How sheets that contain selenium compare: band gap and electron affinity

VASP was used to compute the band gap and electron affinity of 7 sheets that contain selenium with PBE+D4. The table collects the results.

| crystal | form | band gap (eV) | electron affinity (eV) |
|---|---|---|---|
| Sb2TeSe2 | single layer | 0.8 | 4.56 |
| Sb2Se3 | single layer | 0.6 | 4.79 |
| InSe | single layer | 1.6 | 4.35 |
| Bi2Te2Se | 3 layers | 0.4 | 4.63 |
| GaInSeS | single layer | 1.3 | 4.44 |
| Bi2Se2S | turned 180°, Se over Bi | 0.6 | 5.05 |
| Bi2Se3 | 3 layers | 0.4 | 5.11 |

Crystals with a larger band gap mostly have a smaller electron affinity. The rule is not strict, though. The tendency does not hold for Bi2Se2S and Bi2Te2Se. With 0.6 eV against 0.4 eV, Bi2Se2S has the larger band gap, but with 5.05 eV against 4.63 eV, its electron affinity is larger.